**Results for films that contain silver: density of states near the Fermi level and work function**

For 6 films that contain silver, density of states near the Fermi level and work function were calculated with PBE+D3 in GPAW. The table sums up what came out. Before these calculations, the structures were relaxed with a different method, PBEsol.

| crystal | crystal structure | film | DOS within 0.2 eV of the Fermi level (states/eV per atom) | work function (eV) |
|---|---|---|---|---|
| SrZn2Ag(110) | P4/mmm | 12.1 Å | 0.499 | 2.94 |
| NaTl2Ag(001) | – | 8 Å, Ag at the surface | 0.700 | 3.80 |
| MgAg2(001) | – | 10 Å, Ag at the surface | 0.313 | 4.15 |
| Al2CuAg(110) | P4mm | 5.9 Å | 0.364 | 4.37 |
| Ag3Sn(100) | Pmmn | 9.6 Å | 0.269 | 4.42 |
| In2AgAuO4(11-20) | P-6m2 | 6.6 Å | 0.073 | 4.65 |

The work function is largest for In2AgAuO4(11-20), at 4.65 eV, and smallest for SrZn2Ag(110), at 2.94 eV. Sorting by work function mostly sorts by density of states near the Fermi level in reverse: crystals with a larger work function generally show a lower density of states near the Fermi level. The trend breaks for NaTl2Ag(001) and SrZn2Ag(110). With 3.80 eV against 2.94 eV, the work function of NaTl2Ag(001) is larger, while its density of states near the Fermi level of 0.700 states/eV per atom is higher than the 0.499 states/eV per atom of SrZn2Ag(110).